## Summary of Debye temperature, maximum zone-centre phonon frequency without LO shift and Poisson's ratio for crystals that contain tungsten

Using the unnamed code with PBEsol, we calculated the Debye temperature, maximum zone-centre phonon frequency without LO shift and Poisson's ratio of 11 crystals that contain tungsten. The table summarizes the values.

```
crystal,structure,elastic Debye temperature (K),"max. phonon at Γ, no LO shift (cm⁻¹)",Poisson's ratio
W2SiC,Pmm2,391.5,651.0,0.33
TaAl10W,P312,535.0,394.3,0.20
W2MoSi6,C2/m,654.4,444.6,0.17
TiAlIrW,F-43m,351.1,322.1,0.33
TaWMo2,Cmm2,381.9,251.3,0.31
VWCS,R3m,442.2,713.5,0.32
WMo2C3,P-6m2,743.4,724.5,0.22
HfVWC2,R3m,515.7,679.6,0.25
W2SiC,P-6m2,516.2,622.3,0.25
ZrVWC2,R3m,551.0,671.3,0.26
WMoGeC,P3m1,523.8,595.6,0.25
```

In most cases, a higher Debye temperature goes together with a lower Poisson's ratio. One exception: ZrVWC2 has a higher Debye temperature than HfVWC2 (551.0 K against 515.7 K), while the Poisson's ratio of ZrVWC2 is higher (0.26 against 0.25).